## Overview of the band gap, electron affinity and ionisation energy of films that contain zirconium

The table below lists the band gap, electron affinity and ionisation energy of 6 films that contain zirconium, which I calculated with PBE0@PBE in GPAW. Prior to these calculations, the crystal structures were relaxed with PBEsol.

```
crystal	crystal structure	film	band gap (eV)	electron affinity (eV)	ionisation energy (eV)
ZrSiO4(100)	I4_1/amd	9.9 Å	7.08	2.02	9.1
ZrO2(001)	Pnma	9.7 Å	6.12	2.94	9.1
ZrHfO4(100)	Pmmn	7.1 Å	6.16	1.24	7.4
Zr3Se2O4(100)	–	8 Å, Se at the surface	3.77	3.54	7.3
Ca2ZrSnS6(010)	P2_1/c	10.5 Å	2.52	4.52	7.0
Zr4HfO10(100)	I4/m	8.0 Å	3.13	2.45	5.6
```

For ZrHfO4(100) and Zr3Se2O4(100) I obtain nearly equal ionisation energies (7.4 eV and 7.3 eV) but distinctly different band gaps, namely 6.16 eV and 3.77 eV. As a rule, though with some exceptions, I find a larger band gap for crystals whose ionisation energy is higher. For ZrO2(001) and ZrHfO4(100), the trend is reversed: ZrO2(001) has the higher ionisation energy of the two (9.1 eV and 7.4 eV), but the band gap of ZrO2(001) (6.12 eV) is smaller than that of ZrHfO4(100) (6.16 eV).